Values of density and lattice parameter a in crystals of space group P4/m

Calculations with PBE, run in the unnamed code, provide the density and lattice parameter a of the 8 crystals of space group P4/m below.

```
crystal,density (g/cm³),a (Å)
MoTe3O12,5.21,5.2872
Sr4Zr3SnO12,5.52,5.7964
Li4GaNi5,5.71,6.1993
Sr4ZrSn3O12,5.95,5.7619
La4InGe4Sn,6.71,7.7403
La4InSnPb4,8.27,8.2990
GaCd4Ni5,9.17,7.1034
Ga3W2,12.29,6.5387
```

Of all entries, La4InSnPb4 has the largest lattice parameter a (8.2990 Å) and MoTe3O12 the smallest lattice parameter a (5.2872 Å). The lattice parameter a and the density mostly rise together: a larger lattice parameter a usually comes with a higher density. Against the trend, the density of La4InGe4Sn is lower than that of Ga3W2, 6.71 g/cm³ against 12.29 g/cm³, although its lattice parameter a is larger, 7.7403 Å against 6.5387 Å.